C-axis product of resistivity and mean free path and elastic constant C44 of crystals of space group P6/mmm

Here are the c-axis product of resistivity and mean free path and elastic constant C44 for 6 crystals of space group P6/mmm. All values were calculated with r2SCAN, using the unnamed code.

\begin{tabular}{lrr}
\hline
crystal & c-axis product of resistivity and mean free path (×10⁻¹⁶ Ω m²) & C44 (GPa) \\
\hline
LaCu2 & 15.711 & 17.58 \\
LuB2 & 12.318 & 185.69 \\
CaPd5 & 6.596 & 53.36 \\
YB2 & 15.073 & 167.98 \\
LiCu2 & 6.992 & 4.85 \\
MgCu2 & 7.303 & 31.45 \\
\hline
\end{tabular}

Comparing the c-axis product of resistivity and mean free path with the elastic constant C44, there is no clear relation between them for this set of crystals. The elastic constant C44 ranges from 4.85 GPa for LiCu2 to 185.69 GPa for LuB2. The 3 crystals that contain copper have a mean elastic constant C44 of 17.96 GPa, the others one of 135.68 GPa.